# Exercise on point defects in crystals that contain sulfur: gap between filled and empty levels and maximum atomic spin moment

Using VASP 6.6.1 at the PBE+D3(BJ) level, we computed the gap between filled and empty levels and maximum atomic spin moment of 8 point defects in crystals that contain sulfur. The table collects these results. The crystal structures had been relaxed with PBEsol before these calculations.

```
crystal	crystal structure	defect	gap between filled and empty levels (eV)	max. spin moment of an atom (μB)
CdSO4	Pmn2_1	S-on-Cd antisite, cell of 24 atoms	0.5	0.96
CsHSO4	P2_1/c	N-doped, cell of 28 atoms	0.9	0.52
LiCSN	P6_3mc	25% O	0.7	0.30
CaSO4	Pmn2_1	Ca vacancy, cell of 23 atoms	0.0	0.29
BaS	I4/mmm	12.5% Sb, +1% biaxial strain in the (001) plane	0.0	0.25
Al2H2SO3	–	Al vacancy (4-fold site), sheet, cell of 31 atoms	0.1	0.21
Bi2S3	–	8.33% P, sheet	0.0	0.16
ZnS	P6_3mc	Zn vacancy (site 3 of 3), cell of 35 atoms	0.0	0.01
```

In most cases, the crystal with the larger maximum atomic spin moment also has the larger gap between filled and empty levels. Compare the Ca vacancy in CaSO4 with the Al vacancy in Al2H2SO3. Although the Ca vacancy in CaSO4 has the larger maximum atomic spin moment of the two (0.29 μB against 0.21 μB), its gap between filled and empty levels of 0.0 eV is smaller than the 0.1 eV of the Al vacancy in Al2H2SO3.